Computed defect formation energy and gap between filled and empty levels across point defects in crystals that contain carbon

Below are the calculated defect formation energy and gap between filled and empty levels of 11 point defects in crystals that contain carbon. All values were obtained with PBE in VASP.

| crystal | crystal structure | defect | defect formation energy (eV) | gap between filled and empty levels (eV) |
|---|---|---|---|---|
| Si4GeC3 | I-42m | C vacancy (site 2 of 2), cell of 31 atoms | 0.99 | 0.1 |
| TiSiC2 | P3m1 | C vacancy (site 8 of 8), cell of 47 atoms | 1.19 | 0.0 |
| Si5SnC6 | P3m1 | Sn-on-Si antisite (site 4 of 5), cell of 48 atoms | 2.70 | 0.9 |
| SiC | P6_3mc | C-on-Si antisite (site 1 of 2), cell of 32 atoms | 3.26 | 2.0 |
| NaCNO | R3m | N vacancy, cell of 31 atoms | 3.41 | 0.0 |
| NaLiC2 | C2 | C vacancy (site 3 of 3), cell of 23 atoms | 3.53 | 0.7 |
| CaCN2 | R-3m | C-on-N antisite, cell of 32 atoms | 3.79 | 0.0 |
| TiSi5C6 | P3m1 | Ti vacancy, cell of 47 atoms | 4.23 | 0.9 |
| FeAgC2O6 | R-3 | C vacancy, cell of 29 atoms | 4.93 | 0.0 |
| HfSiC2 | P3m1 | C-on-Si antisite (site 2 of 3), cell of 36 atoms | 4.96 | 0.5 |
| Si7SnC8 | Pm | Si vacancy (site 4 of 7), cell of 31 atoms | 6.61 | 0.4 |

At 6.61 eV, the defect formation energy of the Si vacancy in Si7SnC8 is the highest in the set. That of the C vacancy in Si4GeC3, 0.99 eV, is the lowest. The gap between filled and empty levels varies without clear dependence on the defect formation energy in this table.

The defect energies refer to neutral defects and to exchange of atoms with the pure elements.